### Calculated change in volume per atom and distance to the site's neighbours for point defects in crystals that contain scandium

Below are change in volume per atom and distance to the site's neighbours of 8 point defects in crystals that contain scandium. All values come from PBEsol calculations run in VASP 6.6.1.

| crystal | crystal structure | defect | change in volume (%) | mean distance to neighbours (Å) |
|---|---|---|---|---|
| BaScGeH | P-6m2 | La-doped, cell of 32 atoms | -2.026 | 2.53 |
| YSc2InN4 | Pmm2 | 12.5% C, +2% biaxial strain in the (001) plane | 0.570 | 2.35 |
| Y2Sc3N5 | C2/m | Zr-doped, cell of 30 atoms | -0.021 | 2.26 |
| ScGaInN3 | P3m1 | 8.33% O | 0.705 | 2.26 |
| Sc5InN6 | P-3m1 | Zr-doped, cell of 36 atoms | 0.208 | 2.23 |
| Sc5AlN6 | P2/m | Zr-doped, cell of 24 atoms | 0.340 | 2.23 |
| ScTaO4 | I-4m2 | 25% F | 4.289 | 2.16 |
| Sc3Al2N5 | I4/mmm | 16.7% Ti | -2.382 | 2.14 |

In this set, the distance to the site's neighbours does not follow the change in volume per atom in any clear way. The change in volume per atom ranges from -2.382 % for Sc3Al2N5 with 16.7% Ti to 4.289 % for ScTaO4 with 25% F.